Computed maximum gap near the Fermi level, distance to the site's neighbours and change in volume per atom of sodium-doped crystals

For 9 sodium-doped crystals, the table reports the maximum gap near the Fermi level, distance to the site's neighbours and change in volume per atom. These are calculated values: Quantum ESPRESSO 7.5 was used with PBE throughout.

```
crystal    crystal structure                      defect  max. gap near the Fermi level (eV)  mean distance to neighbours (Å)  change in volume (%)
Pb3TeSe2                C2/m  Na-doped, cell of 30 atoms                                 0.7                             3.15                −1.527
SrS                rock salt  Na-doped, cell of 32 atoms                                 2.6                             3.06                −0.442
SrTiO3      cubic perovskite  Na-doped, cell of 40 atoms                                 1.9                             2.81                −0.381
K2CaC2O6                R-3m  Na-doped, cell of 44 atoms                                 4.2                             2.94                −0.299
Li2TaNbO6                 R3  Na-doped, cell of 40 atoms                                 3.4                             2.34                 2.204
LiNbO3                   R-3  Na-doped, cell of 40 atoms                                 4.0                             2.33                 2.212
ZnCO3                   R-3c  Na-doped, cell of 40 atoms                                 3.8                             2.33                 2.584
LiHF2                   R-3m  Na-doped, cell of 64 atoms                                 7.9                             2.25                 2.597
LiAlO2              P4_12_12  Na-doped, cell of 32 atoms                                 4.4                             2.22                 2.906
```

Looking at the maximum gap near the Fermi level and the change in volume per atom side by side, the two tend to rise together. Na-doped K2CaC2O6 and Na-doped ZnCO3 go against this tendency. The maximum gap near the Fermi level of Na-doped K2CaC2O6 (4.2 eV) is larger than that of Na-doped ZnCO3 (3.8 eV), yet its change in volume per atom (−0.299 %) is smaller than the change in volume per atom of Na-doped ZnCO3 (2.584 %). Of all crystals in the table, Na-doped LiHF2 has the largest maximum gap near the Fermi level (7.9 eV) and Na-doped Pb3TeSe2 the smallest (0.7 eV).